The table below lists the minimum direct gaps of 10 crystals with the cubic perovskite structure, as calculated with LDA (VWN) in FLEUR. The structures on which these results rest had been relaxed with r2SCAN beforehand. The mean atomic mass requires no calculation of the kind described above, since it is fixed by the formula.

| crystal | minimum direct gap (eV) | mean atomic mass (u) |
|---|---|---|
| LaAlO3 | 3.544 | 43 |
| RbTaO3 | 2.435 | 63 |
| TaAgO3 | 2.139 | 67 |
| CsHgF3 | 2.478 | 78 |
| CsPbF3 | 2.626 | 79 |
| CsPbCl3 | 1.893 | 89 |
| CsSnBr3 | 0.439 | 98 |
| CsPbBr3 | 1.527 | 116 |
| CsGeI3 | 0.555 | 117 |
| CsPbI3 | 1.314 | 144 |

The minimum direct gap is largest for LaAlO3, which reaches 3.544 eV, and smallest for CsSnBr3, which has 0.439 eV. In most cases, the crystals whose minimum direct gap is larger are those whose mean atomic mass is lower.

Consider, as a counterexample, CsPbF3 and RbTaO3. The minimum direct gap is 2.626 eV for CsPbF3 and 2.435 eV for RbTaO3, whereas the mean atomic mass is 79 u and 63 u, so the mean atomic mass of CsPbF3 is higher despite its larger minimum direct gap. The tendency also fails for CsPbI3 compared with CsSnBr3. The minimum direct gap of CsPbI3 is larger, 1.314 eV as opposed to 0.439 eV, yet CsPbI3 has the higher mean atomic mass, 144 u as against 98 u.